**Calculated band gap, electronic permittivity and birefringence of crystals that contain oxygen**

Listed below are 6 crystals that contain oxygen together with their band gap, electronic permittivity and birefringence, as calculated with PBEsol using the unnamed code. With PBEsol, calculated band gaps usually fall below measured values.

```
crystal            band gap (eV)  electronic relative permittivity  birefringence, extraordinary less ordinary index
BaSr3O4 (Pm-3m)            2.321                               4.0                                            0.0000
Sr2LaNbO6 (Fm-3m)          3.093                               4.7                                            0.0000
YIn3O6 (R3)                1.969                               4.8                                           -0.0661
BaSrZr2O6 (I-42m)          3.542                               4.8                                            0.0277
Cd2SiO4 (I4/mmm)           0.666                               5.0                                           -0.0394
Ba2TaBiO6 (R-3)            2.458                               5.7                                           -0.0288
```

The band gap ranges from 0.666 eV for Cd2SiO4 to 3.542 eV for BaSrZr2O6. The table shows a tendency for the birefringence to be higher in crystals whose band gap is larger. The trend does not hold for YIn3O6 and Cd2SiO4. Although the band gap of YIn3O6 is larger, at 1.969 eV compared with 0.666 eV, its birefringence is lower: -0.0661 against -0.0394. Of the crystals in the table, 3 contain strontium. Their mean band gap is 2.985 eV, against 1.698 eV for the others.